A look at maximum atomic spin moment and elastic constant C12 in crystals of two elements

None of the values below were measured. The maximum atomic spin moment and elastic constant C12 of these 7 crystals of two elements were calculated with r2SCAN in the unnamed code.

| crystal | max. spin moment of an atom (μB) | C12 (GPa) |
|---|---|---|
| Fe7Ni2 (P-31m) | 2.960 | 122 |
| FeMo (CsCl type) | 2.576 | 170 |
| CrPd4 (I4/m) | 3.494 | 136 |
| ErAl2 (cubic Laves) | 3.022 | 31 |
| MnB (I4_1/amd) | 2.326 | 145 |
| ZrCu (CsCl type) | 0.395 | 106 |
| VO2 (I4/mmm) | 0.780 | 84 |

In this table, elastic constant C12 and maximum atomic spin moment show no clear relation to each other. Looking at elastic constant C12 alone, FeMo leads with 170 GPa, and ErAl2 trails with 31 GPa.